Band gap, formation energy and effective hole mass for crystals that contain yttrium

Listed: 12 crystals that contain yttrium, with their band gap, formation energy and effective hole mass from PBEsol calculations in Quantum ESPRESSO. No calculation is needed for the mean atomic mass, which follows from the formula.

| crystal | structure | band gap (eV) | formation energy (eV/atom) | hole mass (mₑ) | mean atomic mass (u) |
|---|---|---|---|---|---|
| YSc2GaN4 | Pmmm | 0.5 | −1.482 | 0.4 | 38.1 |
| YScAl2N4 | Pmmm | 0.7 | −1.347 | 0.3 | 30.5 |
| YScAlN3 | P2/c | 0.3 | −1.601 | 0.4 | 33.8 |
| LaY3Al4O12 | Im-3m | 3.0 | −3.332 | 0.8 | 35.3 |
| YSc4AlIn2N8 | Pm | 0.9 | −1.329 | 0.5 | 39.8 |
| Y2Sc2InN5 | Cm | 1.0 | −1.509 | 0.5 | 45.3 |
| YNbSi2O8 | I-4 | 2.8 | −2.969 | 1.5 | 30.5 |
| Y2ScBN4 | Cm | 1.7 | −1.311 | 1.7 | 36.2 |
| YAlO3 | Imma | 4.4 | −3.416 | 1.0 | 32.8 |
| LaYBr6 | P-6 | 3.1 | −2.124 | 0.8 | 88.4 |
| CaY2Te2Se2 | P2/m | 0.8 | −1.696 | 0.3 | 90.1 |
| LaYSc2O6 | P-3m1 | 3.3 | −3.574 | 1.6 | 41.4 |

- Band gap and effective hole mass mostly rise together: a larger band gap usually means a larger effective hole mass.
- This does not hold for YAlO3 and Y2ScBN4. The band gap of YAlO3, 4.4 eV, exceeds the 1.7 eV of Y2ScBN4, but the effective hole mass of YAlO3 is smaller: 1.0 mₑ against 1.7 mₑ.
- Of the crystals, 4 contain oxygen. Their mean effective hole mass is 1.2 mₑ, against 0.6 mₑ for the others.